The following table gives minimum direct gap and volume per atom for 6 crystals that contain lithium. The values were obtained from RPBE calculations performed with GPAW 26.7.0. The values of mean atomic mass derive from the composition, not from the calculations.

```json
[
  {"crystal": "LiNbO3", "structure": "R3c", "minimum direct gap (eV)": 3.7, "volume per atom (Å³)": 11.3, "mean atomic mass (u)": 29.6},
  {"crystal": "LiNbO3", "structure": "Cmcm", "minimum direct gap (eV)": 3.5, "volume per atom (Å³)": 14.9, "mean atomic mass (u)": 29.6},
  {"crystal": "Li3Bi", "structure": "Fm-3m", "minimum direct gap (eV)": 0.9, "volume per atom (Å³)": 19.7, "mean atomic mass (u)": 57.4},
  {"crystal": "Li3Sb", "structure": "P6_3/mmc", "minimum direct gap (eV)": 1.8, "volume per atom (Å³)": 20.5, "mean atomic mass (u)": 35.6},
  {"crystal": "Li3P", "structure": "P6_3/mmc", "minimum direct gap (eV)": 2.2, "volume per atom (Å³)": 15.3, "mean atomic mass (u)": 12.9},
  {"crystal": "LiNbO3", "structure": "P4/mbm", "minimum direct gap (eV)": 2.1, "volume per atom (Å³)": 11.7, "mean atomic mass (u)": 29.6}
]
```

In terms of minimum direct gap, LiNbO3 (R3c) (3.7 eV) and Li3Bi (0.9 eV) mark the two ends of the range. The table shows minimum direct gap and volume per atom moving in opposite directions: where the minimum direct gap is larger, the volume per atom is mostly smaller.

The tendency does not hold for LiNbO3 (Cmcm) compared with LiNbO3 (P4/mbm). Although the minimum direct gap of LiNbO3 (Cmcm) is larger, 3.5 eV as opposed to 2.1 eV, its volume per atom of 14.9 Å³ is larger than the 11.7 Å³ of LiNbO3 (P4/mbm). For the 3 crystals that contain niobium, the minimum direct gap averages 3.1 eV. The remaining crystals average 1.6 eV.